# Computed distance to the site's neighbours and change in volume per atom for point defects in crystals that contain yttrium

We calculated the distance to the site's neighbours and change in volume per atom of 8 point defects in crystals that contain yttrium with PBE, using SIESTA 5.4.2, and collected the results in the table below.

| crystal | crystal structure | defect | mean distance to neighbours (Å) | change in volume (%) |
|---|---|---|---|---|
| LaYAl4 | F-43m | Zr-doped, cell of 24 atoms | 3.27 | -3.063 |
| YSc4N5 | Immm | 12.5% Ti | 2.19 | -2.191 |
| Y2MgGe2 | P4/mbm | 25% Si | 2.50 | -0.993 |
| Ca2Y2As2C | P-6m2 | 12.5% Se | 3.02 | 0.062 |
| NaYF4 | R-3m | 6.25% O | 2.59 | 0.524 |
| LaY2 | P-6m2 | 6.25% Ca | 3.64 | 0.656 |
| La3YO6 | Cm | 16.7% N | 2.39 | 1.294 |
| Y2O3 | R-3c | La-doped, cell of 30 atoms | 2.45 | 1.495 |

The change in volume per atom and the distance to the site's neighbours show no clear relation in this table.